**Surface energy and work function across films that contain silicon**

The table lists the surface energy and work function of 12 films that contain silicon. All values were calculated with PBE in Quantum ESPRESSO.

\begin{tabular}{lrrrr}
\hline
crystal & crystal structure & film & surface energy (J/m²) & work function (eV) \\
\hline
NbPdSi(001) & Pnma & 7.5 Å & 2.20 & 4.2 \\
WSi2(11-20) & P6\_422 & 10.0 Å & 1.96 & 4.5 \\
SiC3(11-20) & R3m & 8.5 Å & 1.96 & 4.9 \\
MoSiGe(110) & I4mm & 9.3 Å & 1.89 & 4.2 \\
NiSi(010) & Pnma & 6.8 Å & 1.84 & 4.8 \\
NiPtSi(110) & half-Heusler & 3.9 Å & 1.53 & 5.1 \\
CoSi2(111) & fluorite & 9.3 Å & 1.50 & 5.2 \\
PdSi(010) & Pnma & 6.9 Å & 1.31 & 4.6 \\
TiSi(010) & Cmmm & 16.7 Å & 1.16 & 3.6 \\
Si3C(11-20) & P3m1 & 5.1 Å & 0.91 & 5.1 \\
MgSiP2(10-10) & R-3m & 7.1 Å & 0.78 & 4.7 \\
Pd2SiGe(110) & P4/mmm & 6.5 Å & 0.65 & 4.6 \\
\hline
\end{tabular}

Sorting by work function leaves the surface energy scattered without a visible pattern. By work function, CoSi2(111) comes out on top with 5.2 eV and TiSi(010) at the bottom with 3.6 eV.